## Computed distance to the site's neighbours and change in volume per atom of point defects in crystals that contain gallium

The table lists the distance to the site's neighbours and change in volume per atom of 13 point defects in crystals that contain gallium. All values were calculated with PBE in GPAW.

| crystal | crystal structure | defect | mean distance to neighbours (Å) | change in volume (%) |
|---|---|---|---|---|
| Ga2CdSe4 | I-4 | 10% Si, −0.5% biaxial strain in the (001) plane | 2.333 | 0.5 |
| GaIn2Sb3 | Pm | 25% Pb | 3.004 | 3.2 |
| GaInSbAs | P3m1 | 25% Sn | 2.783 | 1.5 |
| Ga2In2SbAs3 | Amm2 | 25% Pb | 2.816 | 2.8 |
| AlGa7As5P3 | Pm | 14.3% Si | 2.430 | 0.0 |
| GaAgSe2 | I-42d | 12.5% Pb | 2.809 | 2.8 |
| AlGaInAs3 | P3m1 | 25% Zn | 2.492 | −0.6 |
| Ga3SbP2 | P3m1 | 25% Te | 2.748 | 1.0 |
| GaNi | CsCl type | Pb-doped, cell of 32 atoms | 2.672 | 3.0 |
| Ga2Se3 | Cc | Pb-doped, cell of 30 atoms | 2.820 | 3.2 |
| AlGa2SbAs2 | P3m1 | Mg-doped, cell of 24 atoms | 2.691 | 0.6 |
| AlGa3Bi2As2 | Pm | 16.7% Si | 2.629 | 0.3 |
| YGa5Co | P4/mmm | Sr-doped, cell of 28 atoms | 3.052 | 2.1 |

- The largest distance to the site's neighbours belongs to Sr-doped YGa5Co (3.052 Å). The smallest distance to the site's neighbours belongs to Ga2CdSe4 with 10% Si (2.333 Å).
- Crystals with a larger change in volume per atom mostly have a larger distance to the site's neighbours as well. There are exceptions.
- Pb-doped GaNi is an exception. Its change in volume per atom is larger than that of GaInSbAs with 25% Sn (3.0 % against 1.5 %). Yet its distance to the site's neighbours is smaller: 2.672 Å against 2.783 Å.
- Mean distance to the site's neighbours: 2.561 Å for the 4 crystals that contain aluminium, 2.782 Å for the others.